# Table of Young's modulus and volume per atom for crystals of space group P2/m

Calculations with rVV10 in the unnamed plane-wave code give the Young's modulus and volume per atom of the 16 crystals of space group P2/m listed below.

\begin{tabular}{lrr}
\hline
crystal & Young's modulus (GPa) & volume per atom (Å³) \\
\hline
GePbI2Br2 & 24 & 36.01 \\
Bi4Te4SeS & 49 & 33.43 \\
Sb4Te4SeS & 52 & 31.58 \\
AsPTe3 & 55 & 28.52 \\
As4Te4SeS & 56 & 27.38 \\
ZrTaSn2Se8 & 43 & 26.51 \\
Al2Si2TeS & 44 & 24.92 \\
Hf3TaSe6S2 & 61 & 24.17 \\
HfPtSe4 & 50 & 24.12 \\
ZrSnS4 & 49 & 23.49 \\
TiGeSe4 & 39 & 23.48 \\
TiPtSe4 & 50 & 22.60 \\
GeSeS & 47 & 22.12 \\
ZrPdS4 & 52 & 20.93 \\
HfPdS4 & 55 & 20.87 \\
TiPdS4 & 56 & 19.38 \\
\hline
\end{tabular}

The highest Young's modulus belongs to Hf3TaSe6S2 (61 GPa), the lowest Young's modulus to GePbI2Br2 (24 GPa). In this table, the volume per atom and the Young's modulus show no clear relation. The 3 crystals that contain germanium have a mean Young's modulus of 37 GPa, the others one of 52 GPa.